# Effective hole mass and formation energy of crystals of space group P31m that contain nitrogen

I calculated the effective hole mass and formation energy of 6 crystals of space group P31m that contain nitrogen with PBE in CP2K 2026.2, and the results are in the table below. The mean atomic mass column does not come from the calculations but from the chemical formula.

| crystal | hole mass (mₑ) | mean atomic mass (u) | formation energy (eV/atom) |
|---|---|---|---|
| Y3ScAl6In2N12 | 1.2 | 36.30 | -1.052 |
| B6AsP2N3 | 0.4 | 20.31 | -0.134 |
| Al2GaIn3N6 | 0.3 | 46.02 | -0.413 |
| AlGa5N6 | 0.4 | 38.30 | -0.613 |
| AlGa2In3N6 | 0.2 | 49.58 | -0.273 |
| Y3Sc2Al6InN12 | 1.1 | 33.39 | -1.210 |

The mean atomic mass and the effective hole mass mostly move in opposite directions here: when the mean atomic mass is higher, the effective hole mass tends to be smaller. Y3ScAl6In2N12 and B6AsP2N3 go against this. The mean atomic mass of Y3ScAl6In2N12 is higher (36.30 u against 20.31 u), but its effective hole mass is larger than that of B6AsP2N3 (1.2 mₑ against 0.4 mₑ). The effective hole mass ranges from 0.2 mₑ for AlGa2In3N6 to 1.2 mₑ for Y3ScAl6In2N12. The 3 crystals that contain gallium have a mean effective hole mass of 0.3 mₑ, the others one of 0.9 mₑ. Calculations of this kind don't show whether all of these crystals can be made, and some of them exist only on paper.